Films with (100) faces and their calculated density of states near the Fermi level, surface energy and work function

In this experiment the density of states near the Fermi level, surface energy and work function of 13 films with (100) faces were computed with PBE, and VASP 6.6.1 was used for all runs. The table collects the results.

```
crystal         crystal structure    film  DOS within 0.2 eV of the Fermi level (states/eV per atom)  surface energy (J/m²)  work function (eV)
Zr2Zn(100)                 I4/mmm   8.2 Å                                                       1.19                   1.65                 3.5
FeNi2(100)                 I4/mmm   6.3 Å                                                       1.00                   2.31                 4.3
Ni3Te2(100)                P2_1/m  12.2 Å                                                       1.00                   0.24                 4.3
Ni2Ge(100)                   Pnma   5.2 Å                                                       0.85                   1.18                 4.6
VS(100)                      Pnma   8.8 Å                                                       0.82                   0.97                 5.0
NiPb3P4(100)                I-42m   5.9 Å                                                       0.68                   0.21                 4.2
BaCoCuAs2(100)              I-4m2   4.1 Å                                                       0.67                   0.57                 4.3
BaZn2Ga2(100)              P4/nmm   6.8 Å                                                       0.67                   0.71                 3.2
ZrHfSi4(100)                 Pmma   3.7 Å                                                       0.60                   1.57                 4.2
TaAl3(100)                 I4/mmm   7.7 Å                                                       0.52                   1.98                 4.4
Hf3Ti2N5(100)                C2/m   9.1 Å                                                       0.47                   2.48                 4.1
TiWO4(100)                   Cmmm   6.7 Å                                                       0.42                   0.63                 4.6
Au9HgSn2(100)                  C2  13.1 Å                                                       0.30                   0.41                 4.6
```

The highest surface energy in this set belongs to Hf3Ti2N5(100) (2.48 J/m²) and the lowest to NiPb3P4(100) (0.21 J/m²). In these data the surface energy does not follow the work function in any evident way.